This table holds calculated values of the minimum optical phonon frequency, density of states near the Fermi level and maximum zone-centre phonon frequency without LO shift for 10 crystals that contain lead. The calculations were done in the unnamed plane-wave code at the PBEsol level. The mean atomic mass is simply worked out from the formula, so it is not a result of the calculations.

```
crystal            structure  min. optical phonon at Γ (cm⁻¹)  mean atomic mass (u)  DOS within 0.2 eV of the Fermi level (states/eV per atom)  max. phonon at Γ, no LO shift (cm⁻¹)
AuPb4                   Ccce                             19.7                   205                                                       0.50                                 110.3
CdPb2Te2Se            I4/mmm                            -72.3                   143                                                       0.13                                 160.0
HgPb2Te2Se            I4/mmm                            -52.1                   158                                                       0.22                                 161.3
V3Pb                   Pm-3n                             66.3                    90                                                       1.50                                 240.8
TaPbSe2                P-6m2                             20.4                   137                                                       0.41                                 280.1
CaLiPb                 P-6m2                             49.9                    85                                                       0.39                                 339.8
SiGePb                  C2/m                             32.6                   103                                                       0.14                                 403.3
Si5Pb3                  Amm2                             13.2                    95                                                       0.27                                 450.2
NbPbO3      cubic perovskite                             31.8                    70                                                       0.40                                 548.2
Si3Ge2PbC2              P3m1                             49.0                    58                                                       0.19                                 714.6
```

There is a general tendency for the maximum zone-centre phonon frequency without LO shift to be lower in crystals whose mean atomic mass is higher. An exception appears with SiGePb and V3Pb. The maximum zone-centre phonon frequency without LO shift of SiGePb is higher (403.3 cm⁻¹, against 240.8 cm⁻¹ for V3Pb), even though SiGePb has the higher mean atomic mass (103 u, against 90 u).

We see the same kind of departure when comparing Si5Pb3 with CaLiPb. Here Si5Pb3 has the higher mean atomic mass, 95 u as opposed to 85 u, and yet its maximum zone-centre phonon frequency without LO shift (450.2 cm⁻¹) is higher than that of CaLiPb (339.8 cm⁻¹). Among these crystals, Si3Ge2PbC2 has the highest maximum zone-centre phonon frequency without LO shift, at 714.6 cm⁻¹, and AuPb4 the lowest maximum zone-centre phonon frequency without LO shift, at 110.3 cm⁻¹. The negative values in the phonon table should not be read literally. They represent imaginary frequencies, which signal that this form of the structure is not stable.